Calculations with PBE+U in VASP supplied the maximum atomic spin moment, band gap on the k-point mesh and formation energy of the 9 crystals that contain chromium shown in the table. Zero stands for any gap under 0.1 eV.

| crystal | structure | max. spin moment of an atom (μB) | gap on the k-point mesh (eV) | formation energy (eV/atom) |
|---|---|---|---|---|
| CrFe3Ag4O8 | C2/m | 4.3 | 0.5 | -1.23 |
| Rb2V2CrO7 | P-42_1m | 3.6 | 2.1 | -2.36 |
| CrTl4CuF8 | P4/mmm | 3.3 | 0.0 | -2.18 |
| Cr2BeO4 | Pnma | 3.0 | 2.8 | -2.60 |
| Cr3AsO7 | R3m | 3.0 | 0.9 | -1.95 |
| Cs2CrCuF6 | I4/mmm | 2.9 | 1.6 | -2.72 |
| CrAg2O3 | Pnna | 2.9 | 0.0 | -1.05 |
| BaCr2Sb2O7 | C2 | 2.9 | 1.8 | -2.08 |
| Na2CrSiO5 | Pmmn | 2.1 | 1.3 | -2.44 |

In most pairs of crystals, the one whose formation energy is higher has the smaller band gap on the k-point mesh. Rb2V2CrO7 has a higher formation energy than Cs2CrCuF6 (-2.36 eV/atom against -2.72 eV/atom), yet its band gap on the k-point mesh is larger, at 2.1 eV against 1.6 eV. Whether all of these crystals can be prepared is not shown by such calculations, and several exist only in theory.